**Table of crystals that contain zirconium with their computed formation energy, minimum optical phonon frequency, density and maximum zone-centre phonon frequency without LO shift**

Let's start with the table. It holds the formation energy, minimum optical phonon frequency, density and maximum zone-centre phonon frequency without LO shift of 11 crystals that contain zirconium, all computed with SevenNet-0+D3(BJ) in SevenNet 0.13.0.

| crystal | formation energy (eV/atom) | min. optical phonon at Γ (cm⁻¹) | density (g/cm³) | max. phonon at Γ, no LO shift (cm⁻¹) |
|---|---|---|---|---|
| Sr2ZrHfO6 (Pmm2) | -3.396 | 44 | 6.27 | 783.5 |
| Zr2HfSiO8 (Pmm2) | -3.022 | -264 | 6.71 | 719.6 |
| ZrHfO4 (I4_1/a) | -3.511 | 39 | 8.20 | 683.1 |
| SrZr2PbO6 (Amm2) | -2.909 | -54 | 6.45 | 743.2 |
| ZrTa2CdO8 (Cm) | -2.663 | 74 | 7.31 | 915.4 |
| ZrO2 (I4_1/amd) | -3.372 | 131 | 4.63 | 598.2 |
| ZrGeO4 (R-3m) | -2.270 | -122 | 6.19 | 628.4 |
| Zr3GeO8 (P-4m2) | -2.857 | -171 | 5.89 | 674.1 |
| ZrAl2PbO6 (R32) | -2.655 | -221 | 7.11 | 790.2 |
| ZrHf2TiS8 (P2/m) | -1.584 | 31 | 5.04 | 338.2 |
| Sr2ZrPbO6 (Fm-3m) | -2.529 | -187 | 6.32 | 808.7 |

The density and the maximum zone-centre phonon frequency without LO shift mostly go up together here. Where the density is higher, the maximum zone-centre phonon frequency without LO shift is usually higher too. One pair that breaks the pattern is ZrHfO4 and Sr2ZrPbO6. The density of ZrHfO4 is 8.20 g/cm³ and that of Sr2ZrPbO6 is 6.32 g/cm³, yet the maximum zone-centre phonon frequency without LO shift of ZrHfO4, 683.1 cm⁻¹, is lower than the 808.7 cm⁻¹ of Sr2ZrPbO6. If you scan the density column, the top value belongs to ZrHfO4 with 8.20 g/cm³ and the bottom value to ZrO2 with 4.63 g/cm³. One thing to watch for in this table: a negative frequency is how the code reports an imaginary one. If you see it, the structure isn't stable in this form.